**Surface energy and electron affinity calculated for films that contain gallium**

Calculations with PBEsol in VASP 6.6.1 give the surface energy and electron affinity of the 10 films that contain gallium listed in the table below.

```
crystal,crystal structure,film,surface energy (J/m²),electron affinity (eV)
Al2GaInP4(010),Cm,5.9 Å,0.92,5.04
GaInS3(010),Cc,6.7 Å,0.42,4.75
CaGaAgSb2(11-20),P3m1,9.1 Å,0.47,3.87
GaInAs2(100),Pmn2_1,6.2 Å,0.63,4.59
Ga3NO3(0001),P6_3/m,6.2 Å,1.11,4.66
AlGaSbAs(11-20),P3m1,8.3 Å,0.54,4.06
Sc2GaN3(010),Immm,6.7 Å,1.12,3.20
ZnGaPS(11-20),R3m,3.8 Å,0.56,3.39
Ga3SbAs2(010),Imm2,18.5 Å,0.69,4.06
ScGaO3(001),Pnma,5.0 Å,1.49,3.63
```

Of all the crystals in the table, Al2GaInP4(010) has the largest electron affinity, 5.04 eV, and Sc2GaN3(010) the smallest, 3.20 eV. In this set of crystals, knowing the surface energy tells us little about the electron affinity. The two show no clear connection. Among the 3 crystals that contain indium, the mean electron affinity is 4.79 eV. The remaining crystals have a mean of 3.84 eV.